Comparing sheets that contain sulfur by band gap, mean nearest-neighbour distance and effective hole mass

This page gives calculated band gap, mean nearest-neighbour distance and effective hole mass for 7 sheets that contain sulfur. The calculations were done in GPAW 26.7.0 at the MS2 level.

```
crystal     band gap (eV)  mean nearest-neighbour distance (Å)  hole mass (mₑ)
SnS2                  2.1                                2.566            0.48
PbS                   1.8                                2.662            0.17
ZrS2                  1.5                                2.565            0.29
GeSn2Se3S3            1.1                                2.511            0.54
HfSeS                 1.0                                2.582            0.22
GeSeS                 0.4                                2.460            0.51
TiSn2Se3S3            0.4                                2.530            0.24
```

There is a rough trend that the effective hole mass is smaller where the mean nearest-neighbour distance is larger. The trend breaks for SnS2 and TiSn2Se3S3. SnS2 has a mean nearest-neighbour distance of 2.566 Å and TiSn2Se3S3 one of 2.530 Å, yet the effective hole mass is 0.48 mₑ for SnS2 and 0.24 mₑ for TiSn2Se3S3, so larger for SnS2.